## Calculated values of volume per atom and density across crystals that contain scandium

For 16 crystals that contain scandium, we calculated the volume per atom and density with PBE, using GPAW 26.7.0, and the results are collected in the table below. The mean atomic mass is included for reference and is obtained from the formula alone, not from the calculations.

| crystal | volume per atom (Å³) | mean atomic mass (u) | density (g/cm³) |
|---|---|---|---|
| MgSc2C2 (P-6m2) | 15.74 | 27.65 | 2.92 |
| ScAlInN3 (Cc) | 13.49 | 38.13 | 4.69 |
| Y2Sc3N5 (C2/m) | 12.75 | 38.27 | 4.98 |
| ScAlGaInN4 (P2/m) | 10.65 | 39.06 | 6.09 |
| YScN2 (P4/mmm) | 13.16 | 40.47 | 5.11 |
| YSc2InN4 (P4/mmm) | 12.73 | 43.71 | 5.70 |
| ScCuSi (P-62m) | 15.70 | 45.53 | 4.82 |
| ScTaO4 (P2/c) | 11.93 | 48.32 | 6.73 |
| Li2ScBiS4 (C2/m) | 20.03 | 49.51 | 4.10 |
| BaScInSi2 (Cmmm) | 25.08 | 70.66 | 4.68 |
| Rb2ScAgBr6 (P4/mmm) | 34.28 | 80.32 | 3.89 |
| Sc2AlIn5 (I4/mmm) | 22.11 | 86.37 | 6.49 |
| Sc2GeTe4 (I-4m2) | 29.23 | 96.13 | 5.46 |
| ScTa (Pmmn) | 20.55 | 112.95 | 9.13 |
| Cs2ScInI6 (Fm-3m) | 48.74 | 118.70 | 4.04 |
| ScHf5FeSb2 (Amm2) | 20.94 | 137.42 | 10.90 |

There is a broad tendency for the mean atomic mass to be higher in crystals whose volume per atom is larger. Compare MgSc2C2 with ScTaO4. The volume per atom is larger for MgSc2C2 (15.74 Å³ against 11.93 Å³), but the mean atomic mass of MgSc2C2 is lower (27.65 u against 48.32 u). Another case that runs against the trend involves Rb2ScAgBr6 and ScHf5FeSb2. Although the volume per atom of Rb2ScAgBr6 is larger (34.28 Å³ versus 20.94 Å³), its mean atomic mass (80.32 u) is lower than that of ScHf5FeSb2 (137.42 u). For the 5 crystals that contain nitrogen, the mean volume per atom comes to 12.56 Å³, against 24.03 Å³ for all others. Among these crystals, Cs2ScInI6 has the largest volume per atom at 48.74 Å³, while ScAlGaInN4 has the smallest at 10.65 Å³.